The values below are calculated with PBEsol in VASP and cover the density of states near the Fermi level, volume per atom and density of 6 crystals that contain carbon. The mean atomic mass is fixed by the formula and needs no calculation.

| crystal | DOS within 0.2 eV of the Fermi level (states/eV per atom) | volume per atom (Å³) | mean atomic mass (u) | density (g/cm³) |
|---|---|---|---|---|
| ScTi3C4 (Cmmm) | 0.27 | 10.44 | 29.6 | 4.705 |
| TaW3C2N2 (Cm) | 0.22 | 10.33 | 98.1 | 15.762 |
| NbMo3C2N2 (Pmm2) | 0.22 | 10.21 | 54.1 | 8.795 |
| ZrTiC2 (Pmmn) | 0.14 | 11.23 | 40.8 | 6.029 |
| GePb3C2 (P3m1) | 0.22 | 22.45 | 119.7 | 8.852 |
| Nb3VC4 (Pm-3m) | 0.45 | 10.54 | 47.2 | 7.440 |

The density and the density of states near the Fermi level show no clear relation in this table. The highest density of states near the Fermi level belongs to Nb3VC4, with 0.45 states/eV per atom. At the other end, the density of states near the Fermi level of ZrTiC2 is lowest, with 0.14 states/eV per atom.